Calculated elastic constant C12, volume per atom and Young's modulus of crystals that contain bromine

For 11 crystals that contain bromine, the elastic constant C12, volume per atom and Young's modulus have been calculated with PET-MAD-S 1.6, using UPET 0.3.1. The results are collected in the table below.

\begin{tabular}{lrrrr}
\hline
crystal & structure & C12 (GPa) & volume per atom (Å³) & Young's modulus (GPa) \\
\hline
Cs2AuSbBr6 & P4/mmm & 18.8 & 36.26 & 24.03 \\
NaBr & rock salt & 9.8 & 26.33 & 34.02 \\
Rb2CaZnBr6 & Fm-3m & 18.4 & 32.36 & 32.17 \\
Cu3Br4F2 & I4/mmm & 20.0 & 22.49 & 40.36 \\
BaSrLi2Br6 & P4/mmm & 21.1 & 27.02 & 46.60 \\
KInBr2 & P-3m1 & 13.3 & 36.30 & 19.45 \\
Au4BrN & I-4m2 & 95.1 & 19.06 & 24.45 \\
SrHgBr3 & R3c & 21.8 & 35.81 & 17.72 \\
LiBr & rock salt & 16.8 & 20.45 & 45.73 \\
LiPbBr3 & cubic perovskite & 7.6 & 40.95 & 13.83 \\
ZnCd2Br4F2 & I4/mmm & 23.2 & 29.82 & 26.46 \\
\hline
\end{tabular}

Where the volume per atom is larger, the Young's modulus is usually lower. This does not hold for BaSrLi2Br6 and Au4BrN. The volume per atom is 27.02 Å³ for BaSrLi2Br6 and 19.06 Å³ for Au4BrN, while the Young's modulus is 46.60 GPa and 24.45 GPa, so the Young's modulus of BaSrLi2Br6 is higher. Among all entries, the volume per atom is largest for LiPbBr3, with 40.95 Å³, and smallest for Au4BrN, with 19.06 Å³.